Calculated isotopically pure lattice thermal conductivity at 300 K and elastic constant C11 of crystals of space group P-3m1

In this example we computed the isotopically pure lattice thermal conductivity at 300 K and elastic constant C11 of 8 crystals of space group P-3m1. Every calculation used PET-MAD-S 1.6 and was run in UPET 0.3.1.

| crystal | lattice thermal conductivity at 300 K, single isotopes (W/(m K)) | C11 (GPa) |
|---|---|---|
| Sc2AlN3 | 22.8 | 445 |
| YAl2N3 | 8.1 | 405 |
| Lu2InN3 | 19.0 | 353 |
| CaCd2P2 | 3.5 | 116 |
| CaCd2As2 | 2.4 | 102 |
| BaCd2As2 | 3.1 | 91 |
| SrMg2Bi2 | 4.2 | 65 |
| BaCa2Sb2 | 2.8 | 56 |

The elastic constant C11 and the isotopically pure lattice thermal conductivity at 300 K tended to move together. Crystals whose elastic constant C11 was higher mostly had an isotopically pure lattice thermal conductivity at 300 K that was higher. The trend did not hold for every pair. CaCd2As2 had the higher elastic constant C11 (102 GPa against 65 GPa), yet its isotopically pure lattice thermal conductivity at 300 K (2.4 W/(m K)) was lower than that of SrMg2Bi2 (4.2 W/(m K)). The elastic constant C11 was highest for Sc2AlN3 at 445 GPa and lowest for BaCa2Sb2 at 56 GPa.